**Results for point defects in crystals that contain gallium: maximum gap near the Fermi level, distance to the site's neighbours and maximum atomic spin moment**

For 7 point defects in crystals that contain gallium, the maximum gap near the Fermi level, distance to the site's neighbours and maximum atomic spin moment come from calculations with PBEsol in VASP 6.6.1. The table collects them.

| crystal | crystal structure | defect | max. gap near the Fermi level (eV) | mean distance to neighbours (Å) | max. spin moment of an atom (μB) |
|---|---|---|---|---|---|
| GaNO4 | I-4 | Cd-doped, cell of 24 atoms | 3.70 | 2.16 | 0.111 |
| Al3GaO6 | R3 | 8.33% Sn | 3.21 | 2.17 | 0.312 |
| GaInO3 | R3c | 12.5% Cd | 1.52 | 2.26 | 0.097 |
| GdGa3O6 | Cm | 8.33% N | 1.56 | 1.93 | 6.799 |
| GaAlN2 | Cm | Cd-doped, cell of 36 atoms | 2.31 | 2.17 | 0.127 |
| MgGa2GeN4 | Pmm2 | Bi-doped, +2% biaxial strain in the (001) plane, cell of 32 atoms | 0.79 | 2.20 | 0.166 |
| AlGaO3 | C2/m | 25% Ti | 3.36 | 2.04 | 0.815 |

The distance to the site's neighbours is largest for GaInO3 with 12.5% Cd (2.26 Å) and smallest for GdGa3O6 with 8.33% N (1.93 Å). The maximum atomic spin moment and the distance to the site's neighbours tend to move in opposite directions. A larger maximum atomic spin moment usually comes with a smaller distance to the site's neighbours. An exception to the trend: Bi-doped MgGa2GeN4 has a larger maximum atomic spin moment than Cd-doped GaNO4 (0.166 μB against 0.111 μB), but a larger distance to the site's neighbours (2.20 Å against 2.16 Å).